**Formation energy, Young's modulus and elastic constant C12 of crystals of three elements**

Here we look at 8 crystals of three elements. Their formation energy, Young's modulus and elastic constant C12 were calculated with revPBE in the unnamed plane-wave code and are given in the table.

| crystal | structure | formation energy (eV/atom) | Young's modulus (GPa) | C12 (GPa) |
|---|---|---|---|---|
| NbCrC2 | P4/mmm | -0.177 | 405.0 | 160.42 |
| AlBiO3 | cubic perovskite | -1.801 | 272.9 | 121.94 |
| TaCrC2 | P4/mmm | -0.239 | 440.0 | 167.93 |
| AlSbO3 | cubic perovskite | -1.640 | 268.5 | 119.72 |
| AlRuO3 | cubic perovskite | -0.914 | 217.3 | 113.80 |
| ScAlO3 | cubic perovskite | -2.646 | 307.0 | 105.34 |
| BaBe3O4 | P-62c | -2.568 | 183.4 | 83.53 |
| CrMoC2 | P4/mmm | 0.097 | 395.4 | 214.55 |

Crystals with a higher elastic constant C12 mostly have a higher Young's modulus as well. AlSbO3 and ScAlO3 go against this. Although AlSbO3 has the higher elastic constant C12 of the two, 119.72 GPa against 105.34 GPa, its Young's modulus is lower, 268.5 GPa against 307.0 GPa. Among the crystals that contain oxygen, 5 in all, the mean Young's modulus is 249.8 GPa, while the remaining crystals average 413.5 GPa.